# Table of effective electron mass, effective hole mass and band gap for crystals that contain caesium

This section collects effective electron mass, effective hole mass and band gap for 7 crystals that contain caesium. All values are my own PBEsol results from VASP.

```
crystal	structure	electron mass (mₑ)	hole mass (mₑ)	band gap (eV)
Cs2NaGaCl6	R-3m	0.720	2.04	3.3
Cs2CO3	P6_3/mcm	0.584	1.86	3.3
Cs4NaTa2AgS8	F222	2.001	1.73	2.4
CsCrS2	R-3m	0.486	1.29	0.6
Cs2BrF	P4/mbm	0.373	1.03	4.0
Cs2IBr	Pmmm	0.295	0.96	3.7
CsRbPb2Br6	P4/mmm	0.194	0.14	1.4
```

As a rule, a larger effective hole mass goes with a larger effective electron mass in this table, with some exceptions. Cs2NaGaCl6 and Cs4NaTa2AgS8 go against this: Cs2NaGaCl6 has the larger effective hole mass of the two (2.04 mₑ against 1.73 mₑ), yet its effective electron mass is smaller (0.720 mₑ against 2.001 mₑ). Cs4NaTa2AgS8 has the largest effective electron mass in the table, at 2.001 mₑ, and CsRbPb2Br6 the smallest, at 0.194 mₑ. Band gaps calculated with PBEsol are usually smaller than measured ones.